Calculated elastic constant C12, density, volume per atom and transverse speed of sound for crystals that contain calcium

For this exercise we calculated the elastic constant C12, density, volume per atom and transverse speed of sound of 6 crystals that contain calcium with optB88-vdW, using CP2K, and collected the results in the table.

```json
[
  {"crystal": "CaTiO3", "structure": "cubic perovskite", "C12 (GPa)": 100.4, "density (g/cm³)": 3.88, "volume per atom (Å³)": 11.65, "transverse speed of sound (km/s)": 5.25},
  {"crystal": "CaSnO3", "structure": "cubic perovskite", "C12 (GPa)": 70.1, "density (g/cm³)": 5.09, "volume per atom (Å³)": 13.49, "transverse speed of sound (km/s)": 4.09},
  {"crystal": "CaCdAu2", "structure": "Heusler", "C12 (GPa)": 61.4, "density (g/cm³)": 10.56, "volume per atom (Å³)": 21.48, "transverse speed of sound (km/s)": 1.30},
  {"crystal": "SrCa2As2", "structure": "P-3m1", "C12 (GPa)": 31.4, "density (g/cm³)": 3.46, "volume per atom (Å³)": 30.50, "transverse speed of sound (km/s)": 2.54},
  {"crystal": "CaS", "structure": "rock salt", "C12 (GPa)": 23.1, "density (g/cm³)": 2.59, "volume per atom (Å³)": 23.15, "transverse speed of sound (km/s)": 4.07},
  {"crystal": "SrCa3", "structure": "Cu3Au type", "C12 (GPa)": 13.3, "density (g/cm³)": 1.94, "volume per atom (Å³)": 44.59, "transverse speed of sound (km/s)": 1.90}
]
```

Compare the elastic constant C12 with the volume per atom: where the first is higher, the second is usually smaller. SrCa2As2 and CaS go against this. The elastic constant C12 is higher for SrCa2As2 (31.4 GPa) than for CaS (23.1 GPa), whereas the volume per atom of SrCa2As2, 30.50 Å³, is larger than that of CaS, 23.15 Å³.